Below you will find mean nearest-neighbour distance, density of states near the Fermi level and density of 9 crystals of two elements. The numbers come from rev-vdW-DF2 calculations run in CP2K 2026.2. Keep in mind that the mean atomic mass is taken from the formula rather than calculated.

\begin{tabular}{lrrrrr}
\hline
crystal & structure & mean nearest-neighbour distance (Å) & DOS within 0.2 eV of the Fermi level (states/eV per atom) & mean atomic mass (u) & density (g/cm³) \\
\hline
HfC & NiAs type & 2.352 & 0.22 & 95 & 12.213 \\
PtSi & P2\_13 & 2.466 & 0.23 & 112 & 12.180 \\
CdHg2 & I4/mmm & 3.177 & 0.32 & 171 & 11.411 \\
CdPd & CsCl type & 2.830 & 0.41 & 109 & 10.418 \\
InN & WC type & 2.396 & 0.21 & 64 & 7.831 \\
TaAl3 & I4/mmm & 2.725 & 0.16 & 65 & 6.839 \\
Cr3Si & Pm-3n & 2.313 & 0.69 & 46 & 6.741 \\
InP & rock salt & 2.775 & 0.56 & 73 & 5.664 \\
VS2 & CdI2 type & 2.349 & 0.73 & 38 & 3.782 \\
\hline
\end{tabular}

CdHg2 comes out on top for mean nearest-neighbour distance with 3.177 Å, while Cr3Si sits at the bottom with 2.313 Å. In most cases a higher mean atomic mass goes along with a larger mean nearest-neighbour distance. The trend breaks for HfC and TaAl3. With 95 u against 65 u, the mean atomic mass of HfC is higher, while its mean nearest-neighbour distance of 2.352 Å is smaller than the 2.725 Å of TaAl3.